# Minimum direct gaps of crystals with the zinc-blende structure from calculation

We calculated the minimum direct gaps of 8 crystals with the zinc-blende structure with G0W0@PBE, using ABINIT, and collect the results in the table below. The structures entering the calculations were taken from an earlier relaxation with LDA. The mean atomic mass listed in the table is not a calculated quantity but follows directly from the chemical formula.

```
crystal  mean atomic mass (u)  minimum direct gap (eV)
SiC                        20                    5.645
ZnTe                       96                    2.236
AlSb                       74                    2.393
MgTe                       76                    3.852
MgO                        20                    5.996
ZnSe                       72                    2.264
SiGe                       50                    2.488
ZnS                        49                    3.480
```

In general, the minimum direct gap decreases as the mean atomic mass increases, so that a higher mean atomic mass mostly goes with a smaller minimum direct gap. This trend is not without exceptions. MgTe has a higher mean atomic mass than ZnSe (76 u against 72 u), yet its minimum direct gap is larger (3.852 eV against 2.264 eV).